Using VASP 6.6.1, the band gap and ionisation energy of the 13 films that contain scandium collected in this table were computed with PBE.

| crystal | crystal structure | film | band gap (eV) | ionisation energy (eV) |
|---|---|---|---|---|
| Sc4InN5(010) | Immm | 4.6 Å | 1.05 | 3.87 |
| Sc2BiN3(010) | Immm | 9.6 Å | 1.44 | 3.61 |
| ScTlS2(11-20) | P6_3/mmc | 3.8 Å | 2.60 | 5.79 |
| Y2ScInN4(010) | Cm | 6.8 Å | 0.73 | 3.78 |
| Sc5InN6(100) | C2/m | 13.7 Å | 0.25 | 3.79 |
| Lu2Sc3N5(010) | Immm | 9.2 Å | 0.15 | 3.39 |
| ScAlInN3(001) | – | 13 Å, In at the surface | 0.38 | 3.32 |
| YScN2(100) | P4/nmm | 10.1 Å | 0.58 | 3.01 |
| ScAlMgO4(11-20) | R3m | 6.5 Å | 3.62 | 5.82 |
| Y2Sc3N5(110) | I4/mmm | 4.7 Å | 0.50 | 3.02 |
| Sc2InN3(001) | Immm | 19.4 Å | 0.51 | 3.73 |
| YScIn2N4(11-20) | – | 7 Å, Y at the surface | 1.15 | 4.13 |
| KScBr4(010) | Cmmm | 5.3 Å | 2.68 | 6.55 |

Among these crystals, ScAlMgO4(11-20) has the largest band gap, 3.62 eV, and Lu2Sc3N5(010) the smallest band gap, 0.15 eV. Crystals with a larger band gap tend to have a higher ionisation energy as well. One deviation concerns YScN2(100) and Sc5InN6(100), where the band gap is larger for YScN2(100) (0.58 eV, compared with 0.25 eV for Sc5InN6(100)) but the ionisation energy of YScN2(100) (3.01 eV) is lower than that of Sc5InN6(100) (3.79 eV). Likewise, Sc2BiN3(010) shows the larger band gap when compared with Sc4InN5(010) (1.44 eV and 1.05 eV, respectively), but its ionisation energy is lower (3.61 eV against 3.87 eV). The 10 crystals that contain nitrogen have a mean band gap of 0.67 eV, compared with 2.97 eV for the rest.